Calculations with PBEsol in the unnamed plane-wave code were carried out for 11 crystals that contain scandium, and the resulting volume per atom and band gap are collected in the table.

```
crystal,structure,volume per atom (Å³),band gap (eV)
Sc4S3O3,P2/m,15.3,0.00
Lu2ScAlO6,R3,11.6,4.44
ScGaO3,P6_3cm,10.8,3.28
Sc2AlIn2N5,R3m,11.2,1.74
Sc3AuRu2,P4/mmm,16.8,0.00
YScGa2SbN5,Imm2,14.4,0.00
ScZrAg6,P-6m2,17.9,0.00
Sc4TeSeC2,R3m,21.7,0.37
ScAlN2,Cmmm,12.8,2.42
LaSc7,P-6m2,24.9,0.00
Y2ScGaN4,R-3m,12.3,0.50
```

Where a crystal has a larger band gap than another, its volume per atom is in most cases smaller. Exceptions exist, such as Sc4TeSeC2 compared with Sc4S3O3. The band gap of Sc4TeSeC2 (0.37 eV) is larger than that of Sc4S3O3 (0.00 eV), but its volume per atom (21.7 Å³) is larger than 15.3 Å³.